The table below lists the gap between filled and empty levels and defect formation energy of 12 sulfur vacancies, all calculated with PBE in VASP.

```
crystal     crystal structure                                      defect  gap between filled and empty levels (eV)  defect formation energy (eV)
KCrS2                    R-3m                 S vacancy, cell of 27 atoms                                       0.0                           3.1
Cd6Te2SeS3               P3m1   S vacancy (site 3 of 3), cell of 35 atoms                                       0.3                           2.4
SnSeS                       –          S vacancy, sheet, cell of 35 atoms                                       0.3                           1.2
ZrSn3S8                  R-3m  S vacancy (next to 3 Sn), cell of 23 atoms                                       0.5                           0.9
Zr2HfGeS8               P-42m   S vacancy (4-fold site), cell of 23 atoms                                       0.9                           1.0
GeS                         –          S vacancy, sheet, cell of 31 atoms                                       1.0                           1.6
MgS                 rock salt                 S vacancy, cell of 31 atoms                                       1.3                           4.2
Zn5CdSeS5                P3m1   S vacancy (site 1 of 5), cell of 35 atoms                                       1.4                           3.5
Zn2Cd4SeS5                 Cm   S vacancy (site 3 of 5), cell of 23 atoms                                       1.4                           2.4
KInP2S7                    C2   S vacancy (site 2 of 4), cell of 32 atoms                                       1.8                           0.9
MgZn3S4                  P3m1   S vacancy (site 1 of 4), cell of 31 atoms                                       1.8                           3.7
Li3PSe2S2             P-42_1m                 S vacancy, cell of 31 atoms                                       2.0                           1.2
```

As far as this table goes, the defect formation energy and the gap between filled and empty levels seem to be unrelated. Averaged over the 3 crystals that contain zinc, the gap between filled and empty levels is 1.5 eV. For the others, it is 0.9 eV. Each defect carries no charge, and its energy assumes that atoms are exchanged with the pure elements.